**Films that contain tellurium compared by electron affinity, ionisation energy and minimum direct gap**

Below are the electron affinity, ionisation energy and minimum direct gap of 6 films that contain tellurium. Each value comes from a PBE+D3(BJ) calculation carried out in SIESTA. The crystal structures had been relaxed beforehand with a different method, PBEsol.

| crystal | crystal structure | film | electron affinity (eV) | ionisation energy (eV) | minimum direct gap (eV) |
|---|---|---|---|---|---|
| LiAuTe4(010) | P2/c | 13.1 Å | 3.66 | 4.10 | 0.731 |
| Sr2Li2TeC(100) | Pmn2_1 | 4.1 Å | 0.84 | 1.25 | 0.436 |
| Mg3TeSeS(100) | Imm2 | 10.7 Å | 3.19 | 5.44 | 2.255 |
| CdHg4Te4Se(11-20) | R3m | 6.8 Å | 3.68 | 4.92 | 1.240 |
| ZnTe(10-10) | wurtzite | 7.4 Å | 3.03 | 5.12 | 2.090 |
| HgCdTe2(11-20) | P3m1 | 4.6 Å | 2.96 | 5.27 | 2.305 |

Of the crystals in the table, HgCdTe2(11-20) has the largest minimum direct gap, at 2.305 eV, while Sr2Li2TeC(100) has the smallest, at 0.436 eV. The minimum direct gap and the ionisation energy largely go together: a larger minimum direct gap usually comes with a higher ionisation energy. Not every pair fits, however. Compared with Mg3TeSeS(100), HgCdTe2(11-20) has the larger minimum direct gap, 2.305 eV against 2.255 eV, and still its ionisation energy of 5.27 eV is lower than the 5.44 eV of Mg3TeSeS(100).